Below are 16 crystals of two elements with their minimum direct gap, effective electron mass and effective hole mass, all calculated with LDA using Elk 10.4.9. A separate method, PBE, was used to relax the structures first.

```
crystal               minimum direct gap (eV)  electron mass (mₑ)  hole mass (mₑ)
RbBr (rock salt)                        3.789               0.370           1.419
Li2O (antifluorite)                     5.194               0.513           1.342
KBr (rock salt)                         3.911               0.372           1.324
Li2S (antifluorite)                     4.021               0.397           0.699
CuCl (zinc blende)                      0.370               0.173           0.613
Li2Se (antifluorite)                    3.181               0.374           0.563
SiC (zinc blende)                       4.495               0.295           0.487
Li2Te (antifluorite)                    2.973               0.355           0.458
SnC7 (P-43m)                            1.453               0.487           0.373
CuI (zinc blende)                       0.884               0.128           0.364
AlP (zinc blende)                       2.862               0.323           0.334
CdS (zinc blende)                       0.771               0.091           0.228
PbS (rock salt)                         0.353               0.139           0.131
PbTe (rock salt)                        0.743               0.126           0.122
PbSe (rock salt)                        0.318               0.117           0.120
CdTe (zinc blende)                      0.356               0.033           0.088
```

The effective hole mass ranges from 0.088 mₑ for CdTe to 1.419 mₑ for RbBr. As a tendency, the minimum direct gap is larger where the effective hole mass is larger. An exception: CuCl has a larger effective hole mass than AlP (0.613 mₑ against 0.334 mₑ), and still its minimum direct gap of 0.370 eV is smaller than that of AlP, 2.862 eV. Another exception follows from RbBr and SiC. Although RbBr has a larger effective hole mass (1.419 mₑ, against 0.487 mₑ for SiC), its minimum direct gap is smaller: 3.789 eV against 4.495 eV.